Here we have 12 crystals of space group Immm, and for each one the table lists the longitudinal speed of sound, transverse speed of sound and shear modulus, all calculated with SevenNet-l3i5 in SevenNet 0.13.0.

```
crystal       longitudinal speed of sound (km/s)  transverse speed of sound (km/s)  shear modulus (GPa)
YCr2B6                                       8.8                               5.0               128.04
SiGe2SnO8                                    7.7                               4.4               111.43
HfTiV2O8                                     7.7                               4.0                89.85
Hf2SiGeO8                                    7.1                               3.9               115.62
Zr2HfCN2                                     6.7                               3.8               129.94
HfSiSn2O8                                    6.7                               3.6                88.88
Zr2NbO6                                      7.8                               3.6                78.42
Zr2MoN3                                      7.1                               3.5                91.69
Sn2SN2                                       5.4                               2.9                48.55
MgZn3F8                                      5.8                               2.9                36.52
Ru3WO8                                       6.7                               2.9                62.63
Al2GaInTe3Se                                 3.6                               2.1                25.49
```

If we look down the longitudinal speed of sound column, YCr2B6 has the highest longitudinal speed of sound, 8.8 km/s, while Al2GaInTe3Se has the lowest longitudinal speed of sound, 3.6 km/s. Broadly, crystals with a higher transverse speed of sound also have a higher longitudinal speed of sound, though not every pair follows this. Not every pair fits. With 3.9 km/s, Hf2SiGeO8 has a higher transverse speed of sound than Zr2NbO6 (3.6 km/s), and still its longitudinal speed of sound of 7.1 km/s is lower than that of Zr2NbO6, 7.8 km/s.